Table of density of states near the Fermi level and substitution energy for point defects in crystals that contain tungsten

This table gives density of states near the Fermi level and substitution energy for 16 point defects in crystals that contain tungsten. The values are not measured. They were calculated with r2SCAN, using the unnamed code.

| crystal | crystal structure | defect | DOS within 0.4 eV of the Fermi level (states/eV per atom) | substitution energy (eV) |
|---|---|---|---|---|
| W2MoN3 | P-6m2 | Se-doped, +2% biaxial strain in the (0001) plane, cell of 24 atoms | 0.491 | 4.452 |
| W | bcc | Na-doped, cell of 32 atoms | 0.403 | 3.870 |
| WSiGe | Cm | Bi-doped, cell of 36 atoms | 0.183 | 3.765 |
| Nb2WSi3C6 | P3m1 | Ge-doped, cell of 48 atoms | 0.262 | 3.391 |
| ThWB4 | Cmmm | Ba-doped, cell of 24 atoms | 0.229 | 3.253 |
| TaWN2 | Pmm2 | Ru-doped, cell of 24 atoms | 0.335 | 2.739 |
| Ir3W | P6_3/mmc | Cu-doped, cell of 24 atoms | 0.549 | 1.101 |
| TiW7 | P2/m | Zr-doped, cell of 32 atoms | 0.463 | 0.880 |
| HfWN2 | P-6m2 | C-doped, cell of 36 atoms | 0.118 | 0.651 |
| CrAl10W | P312 | Zn-doped, cell of 36 atoms | 0.240 | 0.645 |
| WMoSi2C4 | P3m1 | Al-doped, cell of 32 atoms | 0.384 | 0.571 |
| TaW3Si8 | I4/mmm | Al-doped, cell of 24 atoms | 0.237 | 0.168 |
| Nb3W | Pmmm | Ta-doped, −0.8% biaxial strain in the (100) plane, cell of 32 atoms | 0.974 | 0.031 |
| TaWC | P3m1 | B-doped, cell of 27 atoms | 0.333 | -0.063 |
| WN | WC type | Sr-doped, cell of 36 atoms | 0.358 | -0.817 |
| Co3W | P6_3/mmc | Ti-doped, cell of 24 atoms | 0.580 | -1.190 |

There is no clear trend linking the substitution energy to the density of states near the Fermi level in this set of crystals. Among these crystals, the substitution energy ranges from -1.190 eV for Ti-doped Co3W to 4.452 eV for Se-doped W2MoN3.